For this report I calculated the maximum zone-centre phonon frequency without LO shift, minimum optical phonon frequency and volume per atom of 13 crystals that contain lead with LDA, using GPAW, and the results are collected in the table. I did not calculate the mean atomic mass, since it can be worked out from the chemical formula alone.

```
crystal            structure  max. phonon at Γ, no LO shift (cm⁻¹)  mean atomic mass (u)  min. optical phonon at Γ (cm⁻¹)  volume per atom (Å³)
Au2Pb            cubic Laves                                   200                 200.4                            −36.4                20.581
YPb3              Cu3Au type                                   128                 177.6                             69.1                26.696
YCdPb           half-Heusler                                   159                 136.2                            105.2                26.605
YGaPb           half-Heusler                                   166                 121.9                            105.1                25.443
CsPbBr2Cl             P4/mmm                                   149                 107.1                            −46.2                36.901
Ge3Pb                   P3m1                                   253                 106.3                             32.0                26.083
RbNaPb2Br6            P4/mmm                                   173                 100.2                            −86.1                38.075
MgPbSe2                 P3m1                                   281                  97.4                             14.6                30.400
MgPbSe2                  R3m                                   281                  97.4                             16.5                30.424
SiGe2Pb                P-4m2                                   358                  95.1                             50.7                25.155
BaPbO3      cubic perovskite                                   589                  78.5                             72.6                15.157
ScTaPb2O6             P4/mmm                                   780                  73.6                           −143.3                12.875
GePbO4                  Cmmm                                   744                  57.3                             44.1                11.357
```

At the top of the range for volume per atom is RbNaPb2Br6 with 38.075 Å³, and at the bottom is GePbO4 with 11.357 Å³. As far as I can see, the maximum zone-centre phonon frequency without LO shift tends to be lower where the volume per atom is larger, with some exceptions. For MgPbSe2 (R3m) and YGaPb, the relation is reversed. The volume per atom of MgPbSe2 (R3m) is larger (30.424 Å³ against 25.443 Å³), but its maximum zone-centre phonon frequency without LO shift is higher (281 cm⁻¹ against 166 cm⁻¹). If I only take the 3 crystals that contain oxygen, the mean volume per atom is 13.130 Å³. The other crystals give a mean of 28.636 Å³. I have listed imaginary phonon frequencies as negative numbers in the table. Wherever one appears, the structure is not stable in this form.